The maximum zone-centre phonon frequency without LO shift, density, band gap and minimum optical phonon frequency below are computed values. We got them with r2SCAN+D3(BJ) in GPAW, for 7 crystals of two elements.

| crystal | structure | max. phonon at Γ, no LO shift (cm⁻¹) | density (g/cm³) | band gap (eV) | min. optical phonon at Γ (cm⁻¹) |
|---|---|---|---|---|---|
| GeI4 | P-43m | 249 | 4.21 | 1.24 | 41.16 |
| ZrI4 | P-43m | 250 | 4.17 | 2.82 | 37.80 |
| Bi2S3 | R-3m | 270 | 6.56 | 0.97 | 41.41 |
| TaS2 | R3m | 406 | 7.00 | 0.00 | 230.53 |
| SiTe2 | Ibam | 415 | 4.57 | 0.39 | 45.05 |
| BaSi2 | P6/mmm | 433 | 4.31 | 0.00 | -85.60 |
| SiI3 | C2/m | 500 | 4.03 | 2.96 | 20.02 |

Now compare the band gap with the density. A larger band gap mostly comes with a lower density. Here's an exception. The band gap of Bi2S3, 0.97 eV, is larger than the 0.00 eV of BaSi2. Even so, the density of Bi2S3 is higher: 6.56 g/cm³, where BaSi2 has 4.31 g/cm³. Split the table. The 3 crystals that contain iodine have a mean density of 4.14 g/cm³. The others have 5.61 g/cm³. The density runs from 4.03 g/cm³ for SiI3 up to 7.00 g/cm³ for TaS2.

Let's read the phonon table. Any frequency below zero is an imaginary frequency. When one shows up, this form of the structure is not stable.